### C-axis lattice thermal conductivity at 300 K, density, effective electron mass and band gap for a set of crystals of three elements

The c-axis lattice thermal conductivity at 300 K, density, effective electron mass and band gap in the following table were computed in VASP with r2SCAN, for 8 crystals of three elements.

```
crystal  structure  c-axis lattice thermal conductivity at 300 K (W/(m K))  density (g/cm³)  electron mass (mₑ)  band gap (eV)
CaHgF4      P4/nmm                                                     2.1             6.28               0.573          2.590
CsZnAs       P-6m2                                                     1.7             4.93               0.086          0.738
RbCdP       P4/nmm                                                     1.4             4.57               0.187          0.944
CdZnS2       P-4m2                                                    12.7             4.49               0.173          1.919
MgSiO3         R3c                                                    21.1             3.99               0.438          6.437
MgTiO3         R3c                                                    12.8             3.92               1.866          3.839
KCdP        P4/nmm                                                     1.6             3.91               0.150          1.030
ScAl5N6      P-4m2                                                    45.8             3.31               0.567          3.109
```

As a rule, a higher c-axis lattice thermal conductivity at 300 K goes with a larger band gap in this table, with some exceptions. CsZnAs and RbCdP go against this. The c-axis lattice thermal conductivity at 300 K of CsZnAs is higher (1.7 W/(m K) against 1.4 W/(m K)), but its band gap is smaller than that of RbCdP (0.738 eV against 0.944 eV). Of all the crystals here, ScAl5N6 has the highest c-axis lattice thermal conductivity at 300 K (45.8 W/(m K)), while RbCdP has the lowest (1.4 W/(m K)).